Density of states near the Fermi level and outward shift of the neighbours across tungsten vacancies

For 11 tungsten vacancies we have calculated the density of states near the Fermi level and outward shift of the neighbours with r2SCAN, and the runs were done in the unnamed code. The results are tabulated below.

```
crystal     crystal structure                                                    defect  DOS within 0.4 eV of the Fermi level (states/eV per atom)  mean outward shift of neighbours (Å)
V3Al2WC2                 P3m1                               W vacancy, cell of 31 atoms                                                       0.50                                  -0.1
W3MoSi8                  P2/m                 W vacancy (site 2 of 2), cell of 23 atoms                                                       0.09                                  -0.1
WGe2                   I4/mmm                               W vacancy, cell of 47 atoms                                                       0.18                                   0.0
TaW5Mo2                    Pm  W vacancy (next to 1 Mo, 1 Ta and 6 W), cell of 31 atoms                                                       0.49                                   0.0
WMo                      C2/m        W vacancy (next to 2 Mo and 6 W), cell of 23 atoms                                                       0.54                                   0.0
Ti3Al2W3C4              P-3m1                 W vacancy (3-fold site), cell of 47 atoms                                                       0.32                                   0.0
Al2WMo5                 P-4m2                               W vacancy, cell of 31 atoms                                                       0.52                                   0.0
Pt2W                     Immm                               W vacancy, cell of 26 atoms                                                       0.55                                   0.0
WN                   P6_3/mmc                 W vacancy (site 1 of 2), cell of 31 atoms                                                       0.30                                   0.0
W3Mo2N5                    Cm                 W vacancy (site 3 of 3), cell of 29 atoms                                                       0.43                                   0.1
IrWO5                    Amm2                               W vacancy, cell of 27 atoms                                                       0.45                                   0.2
```

For density of states near the Fermi level, the extremes are the W vacancy in Pt2W at 0.55 states/eV per atom and the W vacancy in W3MoSi8 at 0.09 states/eV per atom, the former being the highest and the latter the lowest in the set. Sorting by density of states near the Fermi level does not bring the outward shift of the neighbours into any recognisable order here.